This table collects 6 platinum-doped crystals. Their maximum atomic spin moment and gap between filled and empty levels were calculated with GPAW at the r2SCAN level.

| crystal | crystal structure | defect | max. spin moment of an atom (μB) | gap between filled and empty levels (eV) |
|---|---|---|---|---|
| Na2SO4 | Fddd | Pt-doped, cell of 28 atoms | 0.79 | 1.695 |
| Ba6Ni5O15 | R32 | Pt-doped, cell of 26 atoms | 1.64 | 0.680 |
| RbLiSe | P4/nmm | Pt-doped, cell of 24 atoms | 0.55 | 0.282 |
| Al2O3 | R-3c | Pt-doped, cell of 40 atoms | 0.65 | 0.000 |
| CoSb3 | Im-3 | Pt-doped, cell of 32 atoms | 0.26 | 0.000 |
| RhBO3 | R-3c | Pt-doped, cell of 40 atoms | 0.52 | 0.000 |

As a rule of thumb for this set, the larger the maximum atomic spin moment, the larger the gap between filled and empty levels, with some exceptions. The trend does not hold for Pt-doped Ba6Ni5O15 and Pt-doped Na2SO4. Pt-doped Ba6Ni5O15 has a larger maximum atomic spin moment than Pt-doped Na2SO4 (1.64 μB and 0.79 μB). Its gap between filled and empty levels of 0.680 eV is still smaller than the 1.695 eV of Pt-doped Na2SO4.